Below are the minimum direct gap, mean nearest-neighbour distance, effective electron mass and effective hole mass of 6 crystals of three elements, all calculated with rev-vdW-DF2 using VASP.

```
crystal           minimum direct gap (eV)  mean nearest-neighbour distance (Å)  electron mass (mₑ)  hole mass (mₑ)
GeBi2Te4 (R-3m)                       0.5                               3.0502                 0.1            0.09
SnPb2I6 (P3m1)                        1.9                               3.2342                 0.3            1.03
PtSnS4 (P3m1)                         1.4                               2.4936                 0.5            1.08
LaScO3 (P-6m2)                        1.9                               2.2245                 0.6            1.55
Ga2Ge2O5 (P-3m1)                      1.0                               2.1326                 1.0            1.09
AgNO2 (Imm2)                          1.6                               1.5050                 1.6            1.63
```

The largest mean nearest-neighbour distance in the table belongs to SnPb2I6 (3.2342 Å), the smallest to AgNO2 (1.5050 Å). The mean nearest-neighbour distance and the effective electron mass tend to move in opposite directions in this set. Against this trend, SnPb2I6 has an effective electron mass of 0.3 mₑ, which is larger than the 0.1 mₑ of GeBi2Te4, although its mean nearest-neighbour distance of 3.2342 Å is larger than the 3.0502 Å of GeBi2Te4.